I calculated the density, formation energy and band gap for 7 crystals that contain lead with rVV10, using the unnamed plane-wave code, and list the results below. The mean atomic mass needs no calculation. I derived it from the formula of each crystal.

<table>
<tr><th>crystal</th><th>structure</th><th>density (g/cm³)</th><th>mean atomic mass (u)</th><th>formation energy (eV/atom)</th><th>band gap (eV)</th></tr>
<tr><td>SnPbO2</td><td>Cmc2_1</td><td>7.89</td><td>89.5</td><td>-1.2887</td><td>1.4</td></tr>
<tr><td>Pb4TeSeSO</td><td>Pm</td><td>7.50</td><td>135.4</td><td>-0.6178</td><td>0.9</td></tr>
<tr><td>PbSe</td><td>Cmcm</td><td>7.96</td><td>143.1</td><td>-0.5277</td><td>0.7</td></tr>
<tr><td>Pb2SO</td><td>P-4m2</td><td>8.12</td><td>115.6</td><td>-0.6236</td><td>0.2</td></tr>
<tr><td>Pb2Bi2Te5</td><td>P-3m1</td><td>7.41</td><td>163.4</td><td>-0.2494</td><td>0.0</td></tr>
<tr><td>Ge2Pb3</td><td>R-3m</td><td>8.98</td><td>153.4</td><td>0.1982</td><td>0.0</td></tr>
<tr><td>Pb2SeO</td><td>P-4m2</td><td>8.47</td><td>127.3</td><td>-0.4406</td><td>0.0</td></tr>
</table>

I see a general tendency for formation energy and mean atomic mass to increase together. Ge2Pb3 goes against this. Its formation energy is higher than that of Pb2Bi2Te5 (0.1982 eV/atom against -0.2494 eV/atom), yet its mean atomic mass is lower (153.4 u against 163.4 u). The formation energy is highest for Ge2Pb3 and lowest for SnPbO2. I find a mean formation energy of -0.7427 eV/atom for the 4 crystals that contain oxygen and of -0.1930 eV/atom for the remainder.